## Films with (100) faces that contain phosphorus and their calculated mean nearest-neighbour distance and band gap

The table below lists the mean nearest-neighbour distance and band gap of 12 films with (100) faces that contain phosphorus, all calculated with PBEsol in VASP.

| crystal | crystal structure | film | mean nearest-neighbour distance (Å) | band gap (eV) |
|---|---|---|---|---|
| Al2GaP2N(100) | Imm2 | 7.2 Å | 2.1140 | 0.6 |
| YNi2P2(100) | I4/mmm | 5.7 Å | 2.3286 | 0.0 |
| CaNi2P2(100) | I4/mmm | 7.7 Å | 2.3291 | 0.0 |
| AlGa2P3(100) | Imm2 | 7.7 Å | 2.3316 | 1.2 |
| Ga3As2P(100) | I-4m2 | 4.0 Å | 2.3448 | 1.5 |
| Al2Ga2SbP2Cl3(100) | – | 10 Å, Sb at the surface | 2.3724 | 1.3 |
| Al2GaAs2P(100) | Imm2 | 5.9 Å | 2.3990 | 0.2 |
| Al6SbAs2P3(100) | C2 | 18.0 Å | 2.4044 | 0.7 |
| AlGa4As4P(100) | Imm2 | 6.0 Å | 2.4057 | 0.2 |
| Ga5SbAs2P2(100) | I-4m2 | 8.0 Å | 2.4084 | 0.5 |
| Ca4SbPO(100) | I4mm | 11.3 Å | 2.5374 | 0.0 |
| Sr2SnSbP2(100) | – | 9 Å, Sb at the surface | 2.6374 | 0.0 |

If we sort the crystals by band gap, their mean nearest-neighbour distance follows no clear pattern. The mean nearest-neighbour distance ranges from 2.1140 Å for Al2GaP2N(100) up to 2.6374 Å for Sr2SnSbP2(100).